Computed transverse speed of sound, elastic constant C13 and maximum zone-centre phonon frequency without LO shift of selected crystals of space group P4/mmm that contain iridium

Table contents: transverse speed of sound, elastic constant C13 and maximum zone-centre phonon frequency without LO shift of 8 crystals of space group P4/mmm that contain iridium, from SevenNet-l3i5 calculations performed with SevenNet. The mean atomic masses listed are formula-based values, not calculation results.

| crystal | transverse speed of sound (km/s) | C13 (GPa) | mean atomic mass (u) | max. phonon at Γ, no LO shift (cm⁻¹) |
|---|---|---|---|---|
| TaCuIr2 | 2.09 | 259.49 | 157.2 | 173.2 |
| NbRhIr2 | 2.36 | 244.87 | 145.1 | 191.6 |
| FeNiIr2 | 2.44 | 231.31 | 124.7 | 344.8 |
| CuIr | 1.40 | 194.56 | 127.9 | 192.7 |
| TaCo2Ir | 2.12 | 191.78 | 122.8 | 210.9 |
| Ti2MnIr | 2.29 | 132.31 | 85.7 | 288.9 |
| Sc2V2CuIr | 1.98 | 105.18 | 74.6 | 271.1 |
| Ga2Ir | 1.60 | 104.82 | 110.6 | 268.9 |

The elastic constant C13 of TaCuIr2, 259.49 GPa, is the maximum of the set. The minimum, 104.82 GPa, belongs to Ga2Ir. The data show a general trend of mean atomic mass rising with elastic constant C13. FeNiIr2 deviates from this trend: its elastic constant C13 (231.31 GPa) exceeds that of CuIr (194.56 GPa), yet its mean atomic mass (124.7 u) is lower than that of CuIr (127.9 u). Despite similar elastic constant C13 (105.18 GPa for Sc2V2CuIr, 104.82 GPa for Ga2Ir), the mean atomic mass differs markedly: 74.6 u against 110.6 u.